Work function and density of states near the Fermi level of films that contain gold: calculated values

For 13 films that contain gold, the work function and density of states near the Fermi level were calculated with SIESTA at the LDA level. The results are given in the table. The calculations were based on structures relaxed in advance with PBE.

| crystal | crystal structure | film | work function (eV) | DOS within 0.2 eV of the Fermi level (states/eV per atom) |
|---|---|---|---|---|
| Cu2Au3(001) | – | 10 Å, Cu at the surface | 4.343 | 0.302 |
| Na2Au2GePb(010) | Cm | 9.3 Å | 3.707 | 0.346 |
| Zn2AuPd(110) | Heusler | 6.6 Å | 4.726 | 0.356 |
| InAgAu3(11-20) | P3m1 | 6.9 Å | 4.900 | 0.396 |
| AuGe2SbTe5(11-20) | P3m1 | 8.5 Å | 4.793 | 0.431 |
| AuSn2(100) | Pbca | 7.1 Å | 4.200 | 0.460 |
| Mg5Au(10-10) | R32 | 4.6 Å | 3.032 | 0.499 |
| MnAlAu2(110) | Heusler | 4.5 Å | 4.721 | 0.516 |
| CuAuSn2(11-20) | P-3m1 | 6.5 Å | 4.452 | 0.638 |
| AuPd(110) | CsCl type | 13.7 Å | 5.554 | 0.736 |
| Fe2Au3(001) | – | 10 Å, Fe at the surface | 3.976 | 1.276 |
| Ni2AgAu(010) | C2/m | 8.3 Å | 4.699 | 1.295 |
| Ni2Au(100) | C2/m | 6.5 Å | 5.320 | 1.693 |

The highest density of states near the Fermi level in the table is found for Ni2Au(100) (1.693 states/eV per atom), and the lowest for Cu2Au3(001) (0.302 states/eV per atom). Within this table, the density of states near the Fermi level shows no recognisable trend with the work function. Although Zn2AuPd(110) and Ni2AgAu(010) have almost equal work functions (4.726 eV and 4.699 eV), a clear difference in the density of states near the Fermi level is found, with 0.356 states/eV per atom against 1.295 states/eV per atom.